### Volume per atom and density of crystals of three elements

This table covers 10 crystals of three elements. Listed are volume per atom and density, calculated at the PBEsol level with Quantum ESPRESSO. The mean atomic mass needs no calculation. It is fixed by the formula.

```
crystal	structure	mean atomic mass (u)	volume per atom (Å³)	density (g/cm³)
Sn4PbTe5	I4/mmm	132.0	31.448	7.0
ZrHfS4	P-4m2	66.3	19.865	5.5
In3NiPd	P3m1	101.9	18.448	9.2
LaBC	I4mm	53.9	17.965	5.0
Mo2P2O	R-3m	54.0	17.657	5.1
SiGeO4	Pc	27.5	15.255	3.0
RuMoP	P-62m	76.0	13.402	9.4
Ta2CdO6	C2/m	63.4	13.274	7.9
TiVC	R3m	36.9	11.718	5.2
Mg3NiO4	Pm-3m	24.5	9.096	4.5
```

Sn4PbTe5 has the largest volume per atom, 31.448 Å³, and Mg3NiO4 the smallest, 9.096 Å³. Volume per atom and mean atomic mass tend to rise together: where volume per atom is larger, mean atomic mass is usually higher.

The tendency does not hold for LaBC and RuMoP. With volume per atom values of 17.965 Å³ and 13.402 Å³, the mean atomic mass of LaBC is lower: 53.9 u against 76.0 u. The same deviation appears for SiGeO4 and Ta2CdO6. With 15.255 Å³ against 13.274 Å³, the volume per atom of SiGeO4 is larger. Its mean atomic mass, 27.5 u, is nevertheless lower than that of Ta2CdO6, 63.4 u.